## Calculated elastic constant C44, longitudinal speed of sound, mean nearest-neighbour distance and transverse speed of sound for crystals of three elements

This entry holds the elastic constant C44, longitudinal speed of sound, mean nearest-neighbour distance and transverse speed of sound of 14 crystals of three elements, as calculated with SevenNet-0 in SevenNet 0.13.0.

<table>
<tr><th>crystal</th><th>structure</th><th>C44 (GPa)</th><th>longitudinal speed of sound (km/s)</th><th>mean nearest-neighbour distance (Å)</th><th>transverse speed of sound (km/s)</th></tr>
<tr><td>MgAuPt4</td><td>P-6</td><td>28.4</td><td>3.638</td><td>2.8183</td><td>1.41</td></tr>
<tr><td>PtRhRu2</td><td>P3m1</td><td>41.8</td><td>4.807</td><td>2.6870</td><td>1.90</td></tr>
<tr><td>V4GaTe8</td><td>F-43m</td><td>13.9</td><td>2.177</td><td>2.6820</td><td>1.36</td></tr>
<tr><td>In7Ni4Sb</td><td>R3m</td><td>21.9</td><td>3.589</td><td>2.6616</td><td>1.57</td></tr>
<tr><td>Ni6Si2Ge</td><td>P-62m</td><td>68.3</td><td>5.584</td><td>2.3617</td><td>2.36</td></tr>
<tr><td>Cr2NiS4</td><td>spinel</td><td>33.9</td><td>5.365</td><td>2.2390</td><td>2.57</td></tr>
<tr><td>HfTiC</td><td>R3m</td><td>21.3</td><td>4.606</td><td>2.1779</td><td>2.24</td></tr>
<tr><td>GaBP2</td><td>R3m</td><td>34.1</td><td>6.330</td><td>2.0584</td><td>3.18</td></tr>
<tr><td>MgHfO3</td><td>R-3</td><td>65.5</td><td>5.774</td><td>2.0459</td><td>3.10</td></tr>
<tr><td>ScGa3O6</td><td>R3</td><td>64.0</td><td>7.211</td><td>1.9626</td><td>3.62</td></tr>
<tr><td>TaNbN2</td><td>P3m1</td><td>27.4</td><td>5.397</td><td>1.9621</td><td>2.27</td></tr>
<tr><td>Li7TiO6</td><td>R3</td><td>47.6</td><td>7.174</td><td>1.9375</td><td>3.91</td></tr>
<tr><td>Si7GeC8</td><td>R3m</td><td>102.2</td><td>10.074</td><td>1.8987</td><td>5.75</td></tr>
<tr><td>Li4NiF7</td><td>F-43m</td><td>17.4</td><td>4.988</td><td>1.8800</td><td>2.15</td></tr>
</table>

Broadly, a higher longitudinal speed of sound comes with a smaller mean nearest-neighbour distance in this table, although the pattern is not strict. The tendency does not hold for GaBP2 and Li4NiF7. Although GaBP2 has the higher longitudinal speed of sound, 6.330 km/s compared with 4.988 km/s, its mean nearest-neighbour distance of 2.0584 Å is larger than the 1.8800 Å of Li4NiF7.